Survey of longitudinal speed of sound and density in crystals of three elements

Listed below are 18 crystals of three elements with their longitudinal speed of sound and density. All values were computed with PET-MAD-S 1.6 using UPET 0.3.1.

```
crystal    structure  longitudinal speed of sound (km/s)  density (g/cm³)
Al2AsP        P2_1/m                                 6.5             2.96
BaSrBi        I4/mmm                                 2.9             5.80
ZrHfN2        P4/nmm                                 6.2            10.39
Ti7NbS8        P-6m2                                 7.0             4.73
NaLi2Si       I4/mmm                                 6.2             1.58
Ca2AuP       Heusler                                 4.1             5.68
RuWN          P4/nmm                                 5.9            14.41
K2MgI4        I4/mmm                                 2.6             3.44
Si6GeSn           Cm                                 6.4             3.38
Ga2AsN         P-4m2                                 5.6             5.74
K2Na3Br5      I4/mmm                                 3.3             2.98
Mg10Al3In         Cm                                 5.7             2.42
SnPb3Te4        C2/m                                 3.0             7.53
Zr3WO8            P1                                 6.7             7.14
TaVSi2          Pmmm                                 5.7             8.40
BaSr3F8        Pm-3m                                 5.1             4.47
Sc4CN3         Pm-3m                                 9.5             4.19
InAuPd2        P-3m1                                 3.6            12.62
```

At the two ends of the range in density stand RuWN, with 14.41 g/cm³, and NaLi2Si, with 1.58 g/cm³. The longitudinal speed of sound and the density show no evident connection here.